The table below lists minimum direct gaps for 9 crystals that contain silicon, calculated with r2SCAN in the unnamed code. The crystal structures had been relaxed with PBEsol before these calculations. The mean atomic masses were worked out from the formulas alone.

```
crystal,structure,mean atomic mass (u),minimum direct gap (eV)
Si3Ge,Cm,39.2,0.81
ZrSiC2,P6_3mc,35.8,0.93
Si6Ge7Sn,C2,56.8,1.18
TiSiC2,P6_3mc,25.0,1.20
HfSiC2,P6_3mc,57.6,1.33
SiC,wurtzite,20.0,4.48
Si3N4,P6_3/m,20.0,5.19
YScSi2O7,C2,27.5,5.56
Si3CO8,R3m,18.7,5.72
```

Crystals with a larger minimum direct gap tend to have a lower mean atomic mass, though not in every case. For HfSiC2 and ZrSiC2 the order is different: HfSiC2 has the larger minimum direct gap (1.33 eV versus 0.93 eV), while its mean atomic mass (57.6 u) is higher than that of ZrSiC2 (35.8 u).